# Computed effective hole mass, minimum direct gap and volume per atom for crystals of four elements

For 6 crystals of four elements, the table gives the effective hole mass, minimum direct gap and volume per atom. The calculations used r2SCAN+rVV10+SOC as implemented in the unnamed plane-wave code. The mean atomic mass needs no calculation. It follows from the formula.

| crystal | hole mass (mₑ) | minimum direct gap (eV) | mean atomic mass (u) | volume per atom (Å³) |
|---|---|---|---|---|
| PbH9C3Cl (P2_1/m) | 2.657 | 4.096 | 20.55 | 11.505 |
| YSc2Al2N5 (Imm2) | 0.401 | 1.306 | 30.28 | 10.918 |
| YSc2Ga2N5 (Imm2) | 0.436 | 1.417 | 38.83 | 11.335 |
| MgBeSi2As4 (I-4) | 0.261 | 1.326 | 48.65 | 20.986 |
| MgBeGe2As4 (I-4) | 0.203 | 1.050 | 59.78 | 21.971 |
| CdPbPF (P4/nmm) | 0.619 | 1.149 | 92.40 | 19.834 |

The minimum direct gap tends to fall as the mean atomic mass rises. Compare YSc2Ga2N5 and YSc2Al2N5. The mean atomic mass is 38.83 u for YSc2Ga2N5 and 30.28 u for YSc2Al2N5. The minimum direct gap of YSc2Ga2N5, 1.417 eV, is nevertheless larger than that of YSc2Al2N5, 1.306 eV. The largest minimum direct gap in the table is that of PbH9C3Cl, 4.096 eV. The smallest is that of MgBeGe2As4, 1.050 eV.